# Calculated elastic constant C11, Debye temperature and density for crystals that contain nitrogen

We calculated the elastic constant C11, Debye temperature and density of 8 crystals that contain nitrogen with PBEsol, using VASP 6.6.1. The results are collected in the table.

| crystal | structure | C11 (GPa) | elastic Debye temperature (K) | density (g/cm³) |
|---|---|---|---|---|
| ScAl2GaN4 | P-42m | 238.52 | 643.81 | 4.017 |
| Ga2PN | P3m1 | 179.55 | 451.49 | 4.934 |
| ZrTi2CN2 | I4/mmm | 482.79 | 841.07 | 5.960 |
| LaVBN | P4/nmm | 224.20 | 449.09 | 6.464 |
| ScInN2 | P4/nmm | 373.67 | 624.08 | 6.549 |
| YScIn2N4 | P4mm | 329.41 | 565.88 | 6.846 |
| Lu3InN | Pm-3m | 218.13 | 324.84 | 11.030 |
| WMoN2 | P-3m1 | 650.03 | 677.77 | 12.923 |

Of the crystals in the table, WMoN2 had the highest elastic constant C11 (650.03 GPa) and Ga2PN the lowest elastic constant C11 (179.55 GPa). Crystals with a higher Debye temperature mostly had a higher elastic constant C11 as well, though not in every case. Comparing ScAl2GaN4 with ScInN2 gave an exception. ScAl2GaN4 had a higher Debye temperature, 643.81 K against 624.08 K, and still an elastic constant C11 that was lower, 238.52 GPa against 373.67 GPa.